**Calculated density, volume per atom and band gap of crystals of space group P-3m1 that contain rhodium**

This section records the density, volume per atom and band gap calculated for 6 crystals of space group P-3m1 that contain rhodium. All values came from PBE calculations carried out in SIESTA 5.4.2.

| crystal | density (g/cm³) | volume per atom (Å³) | band gap (eV) |
|---|---|---|---|
| Cs4AgRhC4 | 4.3 | 30.5 | 0.97 |
| Cs4AuRhC4 | 4.8 | 30.2 | 0.92 |
| Cs4CuRhC4 | 4.2 | 29.3 | 1.00 |
| RhRu | 12.1 | 14.0 | 0.00 |
| Al3RhRu2 | 7.8 | 13.6 | 0.00 |
| Al3Co2Rh | 6.7 | 12.4 | 0.00 |

The series Cs4CuRhC4 1.00 eV, Cs4AgRhC4 0.97 eV, Cs4AuRhC4 0.92 eV differed only in one element, taken from successive rows of the same group, and showed a drop in band gap at each step. The table showed a tendency for the density to be lower in crystals where the band gap was larger. Splitting the table gave a mean band gap of 0.96 eV for the 3 crystals that contain carbon and of 0.00 eV for the others.